Here we collect the mean nearest-neighbour distance, density and net spin moment per atom of 9 crystals of four elements. The values come from calculations with PBE, run in VASP 6.6.1.

```json
[
  {"crystal": "LaGa2FePt (I-4m2)", "mean nearest-neighbour distance (Å)": 2.67, "density (g/cm³)": 9.13, "net moment per atom (μB)": 0.47},
  {"crystal": "Cd2Co6CN (P4/mmm)", "mean nearest-neighbour distance (Å)": 2.08, "density (g/cm³)": 8.81, "net moment per atom (μB)": 0.59},
  {"crystal": "Sr2FeNiO6 (P4/mmm)", "mean nearest-neighbour distance (Å)": 2.06, "density (g/cm³)": 5.65, "net moment per atom (μB)": 0.44},
  {"crystal": "MnZnAl9Mo (P-6m2)", "mean nearest-neighbour distance (Å)": 2.64, "density (g/cm³)": 3.96, "net moment per atom (μB)": 0.11},
  {"crystal": "EuZn2AsP (P3m1)", "mean nearest-neighbour distance (Å)": 2.60, "density (g/cm³)": 6.17, "net moment per atom (μB)": 1.40},
  {"crystal": "LiNbMnO4 (P4_322)", "mean nearest-neighbour distance (Å)": 1.94, "density (g/cm³)": 4.41, "net moment per atom (μB)": 0.71},
  {"crystal": "GdBi2BrO4 (P4/mmm)", "mean nearest-neighbour distance (Å)": 2.44, "density (g/cm³)": 8.19, "net moment per atom (μB)": 0.88},
  {"crystal": "Li3AlNi3O8 (R-3m)", "mean nearest-neighbour distance (Å)": 1.96, "density (g/cm³)": 4.30, "net moment per atom (μB)": 0.13},
  {"crystal": "RbLiTi4O8 (F-43m)", "mean nearest-neighbour distance (Å)": 2.06, "density (g/cm³)": 3.91, "net moment per atom (μB)": 0.05}
]
```

The net spin moment per atom ranges from 0.05 μB for RbLiTi4O8 to 1.40 μB for EuZn2AsP. The density tends to follow the net spin moment per atom. When the net spin moment per atom is larger, the density is mostly higher. EuZn2AsP and LaGa2FePt break the pattern. The net spin moment per atom is 1.40 μB for EuZn2AsP and 0.47 μB for LaGa2FePt. The density is 6.17 g/cm³ for EuZn2AsP and 9.13 g/cm³ for LaGa2FePt, so that of EuZn2AsP is lower.